### Comparison of elastic constant C44 and mean nearest-neighbour distance across crystals of space group P4/mmm

Listed below are the elastic constant C44 and mean nearest-neighbour distance of 12 crystals of space group P4/mmm. None of the values is taken from experiment: each was calculated with EAM, with LAMMPS 22 Jul 2025 used for the runs.

| crystal | C44 (GPa) | mean nearest-neighbour distance (Å) |
|---|---|---|
| Fe8Co7Ni | 125.7 | 2.4548 |
| Fe4Co3Ni | 122.6 | 2.4558 |
| AlFe2Co3 | 103.1 | 2.4619 |
| AlFeCo2 | 93.1 | 2.4712 |
| Fe2CoNi5 | 113.2 | 2.5037 |
| AlNi6Pt | 84.0 | 2.5379 |
| NiCu4Ag2Pt | 68.9 | 2.6010 |
| Fe2CoPt5 | 96.9 | 2.6416 |
| Fe2CoPd5 | 88.3 | 2.6642 |
| Ti2NiW | 97.1 | 2.6855 |
| Ti2AlCu | 45.2 | 2.7664 |
| AlAuPd6 | 59.8 | 2.7804 |

The mean nearest-neighbour distance and the elastic constant C44 are seen to move in opposite directions in most cases, so that crystals with a larger mean nearest-neighbour distance tend to show a lower elastic constant C44. The trend does not hold for Ti2NiW and AlNi6Pt: although Ti2NiW has the larger mean nearest-neighbour distance of the two (2.6855 Å against 2.5379 Å), its elastic constant C44 of 97.1 GPa is higher than the 84.0 GPa of AlNi6Pt. The series Fe2CoNi5 2.5037 Å, Fe2CoPd5 2.6642 Å, Fe2CoPt5 2.6416 Å may be considered. A single element is replaced by the next one down its group each time, yet no steady trend in mean nearest-neighbour distance is found. The largest mean nearest-neighbour distance in the table is found for AlAuPd6, at 2.7804 Å, and the smallest mean nearest-neighbour distance for Fe8Co7Ni, at 2.4548 Å.